Crystals of three elements: minimum direct gaps

Below are the calculated minimum direct gaps of 13 crystals of three elements. The calculations used PBEsol as implemented in Elk. All crystals were first relaxed with PBE, and the calculations were then performed on the relaxed structures. The mean atomic mass is not a result of the calculations, but follows directly from the chemical formula.

| crystal | structure | minimum direct gap (eV) | mean atomic mass (u) |
|---|---|---|---|
| Cs3BrCl2 | P-6m2 | 4.3 | 91.59 |
| YTaO4 | I-4m2 | 3.0 | 55.64 |
| CsAgCl2 | Cmcm | 2.5 | 77.92 |
| La2SeO2 | P-3m1 | 2.4 | 77.76 |
| YNbO4 | Cmmm | 2.4 | 40.97 |
| SrTiO3 | cubic perovskite | 2.1 | 36.70 |
| LaNbO4 | P-4m2 | 2.1 | 49.30 |
| CsInCl2 | Cmcm | 1.9 | 79.66 |
| HfSnO4 | P-4m2 | 1.8 | 60.20 |
| PbTiO3 | cubic perovskite | 1.6 | 60.61 |
| Na2Sn2O3 | R-3m | 1.5 | 47.34 |
| SiTeO4 | Cmmm | 0.9 | 36.61 |
| Ag3I2Br | P-3m1 | 0.8 | 109.55 |

No clear connection between mean atomic mass and minimum direct gap can be seen among these crystals. The minimum direct gap ranges from 0.8 eV for Ag3I2Br to 4.3 eV for Cs3BrCl2.